Fermi velocity and density of states near the Fermi level for a set of crystals of two elements

The table below lists the Fermi velocity and density of states near the Fermi level of 21 crystals of two elements, calculated with PBE+D3(BJ) in CP2K. Mean atomic masses were derived from the formulas, not obtained from the calculations.

| crystal | structure | mean atomic mass (u) | mean Fermi velocity (×10⁵ m/s) | DOS within 0.2 eV of the Fermi level (states/eV per atom) |
|---|---|---|---|---|
| LiMg | WC type | 15.6 | 9.02 | 0.436 |
| CaO3 | Pmm2 | 22.0 | 6.04 | 0.262 |
| CaSi | NiAs type | 34.1 | 9.72 | 0.335 |
| CuCl2 | fluorite | 44.8 | 1.63 | 1.621 |
| GaS | zinc blende | 50.9 | 3.86 | 0.739 |
| AlAs | NiAs type | 51.0 | 6.74 | 0.195 |
| LaB2 | I4/mmm | 53.5 | 5.67 | 0.528 |
| CaGa | Cmcm | 54.9 | 5.59 | 0.453 |
| AgS | zinc blende | 70.0 | 4.75 | 0.899 |
| CuSe | P4/nmm | 71.3 | 4.62 | 0.694 |
| InP | NiAs type | 72.9 | 6.58 | 0.365 |
| SnP | WC type | 74.8 | 10.61 | 0.386 |
| BiS3 | R3m | 76.3 | 3.96 | 0.546 |
| Ag2P | P6/mmm | 82.2 | 7.71 | 0.370 |
| CuSn2 | I4/mmm | 100.3 | 10.08 | 0.404 |
| InCd3 | Immm | 113.0 | 12.04 | 0.333 |
| In2Au | antifluorite | 142.2 | 11.48 | 0.347 |
| AgAu | P4/mmm | 152.4 | 12.64 | 0.262 |
| InAu | P4/mmm | 155.9 | 13.14 | 0.264 |
| InHg2 | I4/mmm | 172.0 | 12.50 | 0.359 |
| InPb2 | I4/mmm | 176.4 | 12.30 | 0.535 |

Where Fermi velocity is higher, density of states near the Fermi level is usually lower. Compare InPb2 with CaO3. The Fermi velocity of InPb2 is higher (12.30 ×10⁵ m/s against 6.04 ×10⁵ m/s), yet its density of states near the Fermi level (0.535 states/eV per atom) is higher than that of CaO3 (0.262 states/eV per atom). The same break in the pattern appears for InHg2 and AlAs. InHg2's Fermi velocity is higher, at 12.50 ×10⁵ m/s against 6.74 ×10⁵ m/s, whereas InHg2's density of states near the Fermi level is higher, at 0.359 states/eV per atom against 0.195 states/eV per atom. Density of states near the Fermi level ranges from 0.195 states/eV per atom for AlAs up to 1.621 states/eV per atom for CuCl2.